# Density of states near the Fermi level and change in volume per atom of point defects in crystals that contain molybdenum

For 16 point defects in crystals that contain molybdenum, the table reports the density of states near the Fermi level and change in volume per atom, computed at the r2SCAN level in VASP.

| crystal | crystal structure | defect | DOS within 0.4 eV of the Fermi level (states/eV per atom) | change in volume (%) |
|---|---|---|---|---|
| Mo3Sb7 | Im-3m | 3.57% Sn | 0.790 | 0.04 |
| NbMo2 | P-3m1 | 25% Ta | 0.544 | 0.11 |
| HfNb2Mo3N6 | P-6m2 | 16.7% C | 0.381 | 0.31 |
| TiMo3CN3 | P3m1 | 16.7% F | 0.424 | 0.46 |
| MoB2 | P6/mmm | 5.56% Nb | 0.446 | 0.47 |
| Mo2C | Pbcn | B-doped, cell of 24 atoms | 0.534 | 0.57 |
| Al7Pt3WMo | P312 | 11.1% Ga | 0.440 | 0.59 |
| TiMoN2 | P-6m2 | 11.1% Nb | 0.263 | 0.61 |
| NbW2MoSi8 | Cmmm | 12.5% Ga | 0.288 | 1.76 |
| AlMoB | Cmcm | Sn-doped, cell of 30 atoms | 0.226 | 1.90 |
| TiMoSi2 | Pmn2_1 | 25% Zr | 0.501 | 2.71 |
| Mo2AlN | P6_3/mmc | 25% P | 0.578 | 3.98 |
| TiMoC2 | R-3m | Cl-doped, cell of 28 atoms | 0.387 | 4.36 |
| NbMoCN | P3m1 | 25% Sb | 0.418 | 5.03 |
| WMo | CsCl type | 25% Pb | 0.824 | 5.03 |
| Ti2WMoSi4 | Pmm2 | 25% Sb | 0.540 | 9.22 |

Within the present data, the density of states near the Fermi level gives little indication of the change in volume per atom. WMo with 25% Pb shows the highest density of states near the Fermi level in the set, 0.824 states/eV per atom, while Sn-doped AlMoB shows the lowest, 0.226 states/eV per atom.